We calculated the volume per atom and density of 12 crystals that contain aluminium with MACE-MPA-0, using MACE 0.3.16, and collected the results in the table below. The mean atomic mass comes straight from the formula, not from the calculations. Keep in mind that some of these crystals have only been described on paper. The calculations do not tell us whether all of them can be made.

| crystal | volume per atom (Å³) | density (g/cm³) | mean atomic mass (u) |
|---|---|---|---|
| Al2AsP (P3m1) | 22.1 | 3.008 | 39.96 |
| Al3InAs3P (Pm) | 24.1 | 3.888 | 56.44 |
| TiAl4Co (Amm2) | 14.6 | 4.080 | 35.79 |
| ScAlTeC (R3m) | 21.3 | 4.115 | 52.89 |
| Al2GaBAs4 (P-42m) | 21.0 | 4.285 | 54.27 |
| Ti5Al (P-62m) | 16.8 | 4.391 | 44.39 |
| Y3AlN4 (Cm) | 16.0 | 4.529 | 43.72 |
| AlGa3AsN3 (Cm) | 13.9 | 5.275 | 44.14 |
| TiAl8Pt3 (C222) | 16.7 | 7.045 | 70.75 |
| HfNbAlC (P-3m1) | 15.7 | 8.205 | 77.60 |
| Al2Cu3Rh3 (R-3m) | 13.6 | 8.437 | 69.17 |
| AlCoAgPt (F-43m) | 14.6 | 11.066 | 97.22 |

Of all entries, Al3InAs3P has the largest volume per atom (24.1 Å³) and Al2Cu3Rh3 the smallest volume per atom (13.6 Å³). On the whole, the volume per atom drops as the density rises, though not in every case. The tendency does not hold for TiAl8Pt3 and TiAl4Co. With 7.045 g/cm³, TiAl8Pt3 has a higher density than TiAl4Co (4.080 g/cm³), while its volume per atom, 16.7 Å³, is larger than that of TiAl4Co (14.6 Å³). TiAl8Pt3 has more room per atom than TiAl4Co, yet it is denser. Its atoms are simply heavier on average: 70.75 u for TiAl8Pt3, 35.79 u for TiAl4Co. Here is a further case. AlGa3AsN3 has a density of 5.275 g/cm³ and a volume per atom of 13.9 Å³. HfNbAlC has a higher density of 8.205 g/cm³, yet its volume per atom is larger, at 15.7 Å³. With a mean atomic mass of 77.60 u against 44.14 u, HfNbAlC is denser than AlGa3AsN3. That is enough to make up for its larger volume per atom.